# Point defects in crystals that contain copper, calculated defect formation energy and density of states near the Fermi level

The table lists the defect formation energy and density of states near the Fermi level of 12 point defects in crystals that contain copper, as calculated with PBEsol in Quantum ESPRESSO.

```
crystal    crystal structure                                                                 defect  defect formation energy (eV)  DOS within 0.4 eV of the Fermi level (states/eV per atom)
Ti2CuW2                   Cm                                           Cu vacancy, cell of 24 atoms                          1.81                                                       0.98
Ba2CuHgO4             P4/mmm                              O vacancy (5-fold site), cell of 31 atoms                          2.30                                                       0.11
ScZrCu2               P4/mmm                                           Sc vacancy, cell of 31 atoms                          2.31                                                       0.99
ZnNi2Cu              Heusler                                    Ni-on-Cu antisite, cell of 32 atoms                          0.19                                                       0.60
Al2Cu           antifluorite                                       C interstitial, cell of 25 atoms                          2.92                                                       0.30
CuIr                 WC type                                           Cu vacancy, cell of 35 atoms                          1.61                                                       1.12
Zr2CuSe4              spinel                                           Cu vacancy, cell of 27 atoms                         -0.32                                                       0.34
Zr3ZnCu2               Fd-3m                                    Cu-on-Zr antisite, cell of 24 atoms                          0.55                                                       0.97
Al2CuRu                 Cmmm      Al-on-Ru antisite (next to 8 Al, 3 Cu and 3 Ru), cell of 32 atoms                          1.78                                                       0.30
Ti2AlCu               P4/mmm                                       N interstitial, cell of 33 atoms                         -2.60                                                       0.89
MgCuSb                 I-4m2  Cu vacancy, −1.5% biaxial strain in the (001) plane, cell of 23 atoms                          0.06                                                       0.16
ZrCu5                  F-43m                                       B interstitial, cell of 25 atoms                          1.26                                                       0.40
```

When the density of states near the Fermi level and the defect formation energy are compared across the table, no consistent relation is found. Of all crystals in the table, the O vacancy in Ba2CuHgO4 has the lowest density of states near the Fermi level (0.11 states/eV per atom) and the Cu vacancy in CuIr the highest (1.12 states/eV per atom).

In the defect energies, the defects are neutral and the atoms are exchanged with the pure elements.